Net spin moment per atom and band gap on the k-point mesh of crystals that contain oxygen

Here we look at 16 crystals that contain oxygen. Their net spin moment per atom and band gap on the k-point mesh, given in the table, come from calculations with r2SCAN carried out in VASP. The calculations were done on structures relaxed beforehand with a separate method, PBE+U. Zero stands for any gap under 0.1 eV.

\begin{tabular}{lrr}
\hline
crystal & net moment per atom (μB) & gap on the k-point mesh (eV) \\
\hline
RbTaCr3O9 (Pmn2\_1) & 0.428 & 0.00 \\
Zn3FeGe2O8 (P2\_1/c) & 0.287 & 0.00 \\
Ti2MnO4 (spinel) & 0.793 & 0.00 \\
Rb2K2Ni3O6 (C2/m) & 0.154 & 0.00 \\
Li2Mn3CuO8 (R-3m) & 0.714 & 0.00 \\
MnCo4SbO8 (C2/m) & 0.286 & 0.00 \\
LiV3O2F6 (P2\_1/c) & 0.500 & 0.30 \\
VCoTeO6 (P4\_2nm) & 0.445 & 0.42 \\
SrCo4O7 (C2/c) & 0.000 & 0.43 \\
Rb6NiO4 (P6\_3mc) & 0.182 & 0.44 \\
V3Cd2O8 (C2/m) & 0.231 & 0.46 \\
CrGe9O20 (C2/m) & 0.066 & 0.47 \\
Lu3CoO6 (Cmc2\_1) & 0.400 & 0.92 \\
Zn2Co2OF6 (I4\_1/amd) & 0.000 & 1.00 \\
Rb2KNiO3 (P2\_1/c) & 0.000 & 1.45 \\
Mg4V2O9 (P-3c1) & 0.000 & 2.15 \\
\hline
\end{tabular}

There is a general tendency for the net spin moment per atom to be smaller in crystals whose band gap on the k-point mesh is larger, even if not every pair follows it. One exception is Lu3CoO6 compared with Rb2K2Ni3O6. Its band gap on the k-point mesh of 0.92 eV exceeds the 0.00 eV of Rb2K2Ni3O6, while its net spin moment per atom of 0.400 μB is larger than the 0.154 μB of Rb2K2Ni3O6. For the 3 crystals that contain manganese, the net spin moment per atom averages 0.598 μB, whereas the remaining crystals have a mean of 0.207 μB.

It should be kept in mind that such calculations cannot tell us whether every one of these crystals can be made. Some are known only on paper.